# Crystals of space group I-4m2 and their calculated net spin moment per atom, density of states near the Fermi level and degree of spin polarisation near the Fermi level

For 10 crystals of space group I-4m2, we calculated the net spin moment per atom, density of states near the Fermi level and degree of spin polarisation near the Fermi level with r2SCAN, using VASP 6.6.1, and collect the results in the following table. The crystal structures used here had been relaxed beforehand with PBE. The column with the mean atomic mass contains no calculated values. These follow from the formula of each crystal.

| crystal | net moment per atom (μB) | mean atomic mass (u) | DOS within 0.2 eV of the Fermi level (states/eV per atom) | degree of spin polarisation (%) |
|---|---|---|---|---|
| TiTaO4 | 0.131 | 49 | 0.44 | 85.18 |
| TiVO4 | 0.167 | 27 | 0.55 | 99.99 |
| HfCoNiSi2 | 0.239 | 70 | 0.39 | 2.62 |
| ZrTiCoSi2 | 0.328 | 51 | 0.57 | 52.34 |
| BaMnIrAs2 | 0.617 | 107 | 0.58 | 39.87 |
| BaMnCoAs2 | 1.008 | 80 | 0.56 | 15.47 |
| FeCoPd2 | 1.419 | 82 | 0.78 | 68.29 |
| GdNiRuSi2 | 1.450 | 75 | 0.45 | 5.73 |
| FeCoPt2 | 1.474 | 126 | 0.66 | 52.58 |
| FeCoNi2 | 1.515 | 58 | 0.85 | 68.45 |

Looking down the table, one sees that the net spin moment per atom mostly follows the density of states near the Fermi level: crystals with a higher density of states near the Fermi level usually have a larger net spin moment per atom. ZrTiCoSi2 is an exception to this trend: its density of states near the Fermi level is higher than that of GdNiRuSi2 (0.57 states/eV per atom against 0.45 states/eV per atom), yet its net spin moment per atom is smaller (0.328 μB against 1.450 μB). The density of states near the Fermi level ranges from 0.39 states/eV per atom for HfCoNiSi2 to 0.85 states/eV per atom for FeCoNi2. The series FeCoNi2 0.85 states/eV per atom, FeCoPd2 0.78 states/eV per atom, FeCoPt2 0.66 states/eV per atom differs in a single element, taken from successive rows of one group, and the density of states near the Fermi level drops steadily along it.